# Table of crystals that contain indium with effective electron mass and shear modulus

We calculate effective electron mass and shear modulus for 19 crystals that contain indium with PBEsol, running the unnamed code, and list the results below.

\begin{tabular}{lrrr}
\hline
crystal & structure & electron mass (mₑ) & shear modulus (GPa) \\
\hline
Ga4In2As3P3 & P1 & 0.05 & 40.28 \\
Al2GaIn3As3P3 & Cm & 0.07 & 34.88 \\
Al3In3SbAs4P & Cm & 0.07 & 31.24 \\
Ga2InN3 & I-4m2 & 0.08 & 81.92 \\
AlGa2In2P5 & Cm & 0.11 & 41.60 \\
In4Te3S3 & P1 & 0.13 & 12.70 \\
ScInN2 & Imma & 0.15 & 115.60 \\
Al3GaIn2P6 & P3m1 & 0.16 & 40.07 \\
Ca2In2O5 & C2/c & 0.22 & 48.47 \\
MgGaInO4 & R3m & 0.24 & 61.10 \\
CsInS2 & I4/mcm & 0.29 & 12.86 \\
ScAlGaInO6 & R3 & 0.34 & 89.74 \\
Sc2InN3 & Immm & 0.40 & 127.73 \\
Sc2AlIn2N5 & R-3m & 0.43 & 119.11 \\
YSc2In2N5 & P1 & 0.47 & 108.77 \\
Sc2AlInO6 & R3 & 0.49 & 81.71 \\
GaInF6 & R-3 & 0.50 & 30.24 \\
ScInSi2O7 & C2 & 0.52 & 66.96 \\
NbInS4 & I-4 & 0.54 & 9.51 \\
\hline
\end{tabular}

- Comparing the shear modulus with the effective electron mass across the table reveals no clear pattern.
- For the shear modulus, Sc2InN3 leads the table with 127.73 GPa, and NbInS4 comes last with 9.51 GPa.
- Ga2InN3 and Sc2AlInO6 have nearly the same shear modulus (81.92 GPa and 81.71 GPa), but their effective electron mass differs clearly: 0.08 mₑ against 0.49 mₑ.